### Calculated maximum gap near the Fermi level and maximum atomic spin moment of point defects in crystals that contain magnesium

This table covers 9 point defects in crystals that contain magnesium. For each it gives maximum gap near the Fermi level and maximum atomic spin moment, as calculated with BLYP using SIESTA 5.4.2. All calculations start from structures relaxed with r2SCAN.

| crystal | crystal structure | defect | max. gap near the Fermi level (eV) | max. spin moment of an atom (μB) |
|---|---|---|---|---|
| MgMoO4 | P2/c | 6.25% P | 0.9 | 0.65 |
| Mg2TiGeO6 | R3 | Ti-on-Mg antisite (site 2 of 2), cell of 40 atoms | 2.9 | 0.82 |
| MgScGaO4 | R3m | Ag-doped, cell of 28 atoms | 1.7 | 0.39 |
| MgZn7O8 | Cm | Zn vacancy (site 1 of 5), cell of 31 atoms | 1.4 | 0.40 |
| Mg2Al3GaO8 | R-3m | Al vacancy, cell of 27 atoms | 3.8 | 0.54 |
| MgTiO3 | C2/m | Ti vacancy, cell of 29 atoms | 1.5 | 1.17 |
| MgScSe2I | I-4m2 | Zr-doped, cell of 25 atoms | 1.6 | 0.59 |
| Ba3MgTaNbO9 | P3m1 | Ba vacancy (site 1 of 3), cell of 29 atoms | 2.9 | 0.39 |
| MgZn2O3 | P6_3mc | Mg vacancy, cell of 47 atoms | 1.6 | 0.46 |

No clear link between maximum gap near the Fermi level and maximum atomic spin moment appears in these data.